### Calculated effective electron mass, band gap and mean nearest-neighbour distance of crystals that contain zinc

Using HSE06 as implemented in VASP, we obtain the effective electron mass, band gap and mean nearest-neighbour distance of 10 crystals that contain zinc, shown in the table.

<table>
<tr><th>crystal</th><th>structure</th><th>electron mass (mₑ)</th><th>band gap (eV)</th><th>mean nearest-neighbour distance (Å)</th></tr>
<tr><td>MgZnSe2</td><td>Pmc2_1</td><td>0.172</td><td>2.942</td><td>2.495</td></tr>
<tr><td>CsZnAs</td><td>P-6m2</td><td>0.105</td><td>1.052</td><td>2.923</td></tr>
<tr><td>Zn2Ge2SbP3</td><td>C2</td><td>0.148</td><td>1.447</td><td>2.382</td></tr>
<tr><td>MgZnC2N4</td><td>I2_12_12_1</td><td>0.769</td><td>5.057</td><td>1.422</td></tr>
<tr><td>ZnCN2</td><td>I-42d</td><td>0.792</td><td>4.861</td><td>1.416</td></tr>
<tr><td>ZnSiAsP</td><td>P-4</td><td>0.380</td><td>1.899</td><td>2.326</td></tr>
<tr><td>ZnSiSb2</td><td>I-42d</td><td>0.164</td><td>1.181</td><td>2.602</td></tr>
<tr><td>MgZn2BeTe4</td><td>P3m1</td><td>0.158</td><td>2.591</td><td>2.598</td></tr>
<tr><td>Cu2ZnSnS4</td><td>I-4</td><td>0.182</td><td>1.485</td><td>2.343</td></tr>
<tr><td>HfZnO3</td><td>R-3</td><td>0.414</td><td>5.734</td><td>2.031</td></tr>
</table>

A larger effective electron mass largely goes together with a smaller mean nearest-neighbour distance, though not for every pair of crystals. Compared with Zn2Ge2SbP3, ZnSiSb2 has a larger effective electron mass (0.164 mₑ against 0.148 mₑ) but a larger mean nearest-neighbour distance (2.602 Å against 2.382 Å), contrary to the trend. These calculations do not establish that every crystal listed can be synthesised. Some are known only as theoretical structures.